Below, the volume per atom and formation energy of 14 crystals of space group R-3m are shown. These values were obtained from PBE calculations in Quantum ESPRESSO.

\begin{tabular}{lrr}
\hline
crystal & volume per atom (Å³) & formation energy (eV/atom) \\
\hline
TiCo & 13.6 & -0.05 \\
Ca2Hg3Ge & 25.3 & -0.30 \\
BaAu4Sb2 & 25.3 & -0.35 \\
IrRuSi4 & 15.4 & -0.36 \\
VMo2B6 & 8.5 & -0.44 \\
Al6C3N2 & 11.4 & -0.51 \\
LiAlTe2 & 24.7 & -0.60 \\
ZrTiGe2 & 19.0 & -0.61 \\
Y3AlN4 & 13.2 & -1.44 \\
ScAlN2 & 10.0 & -1.48 \\
BaMgSe2 & 28.3 & -1.55 \\
LaY4N5 & 15.5 & -1.62 \\
Y2O3 & 26.4 & -2.68 \\
SrPbF4 & 17.3 & -3.16 \\
\hline
\end{tabular}

Of all entries, the formation energy of TiCo is highest (-0.05 eV/atom). That of SrPbF4 is lowest (-3.16 eV/atom). For these crystals, the formation energy cannot be told from the volume per atom. No clear relation is found. Averaged over the 3 crystals that contain yttrium, the formation energy is -1.91 eV/atom. Averaged over the others, it is -0.86 eV/atom. IrRuSi4 and LaY4N5 have nearly the same volume per atom: 15.4 Å³ and 15.5 Å³. Their formation energy differs clearly, -0.36 eV/atom against -1.62 eV/atom.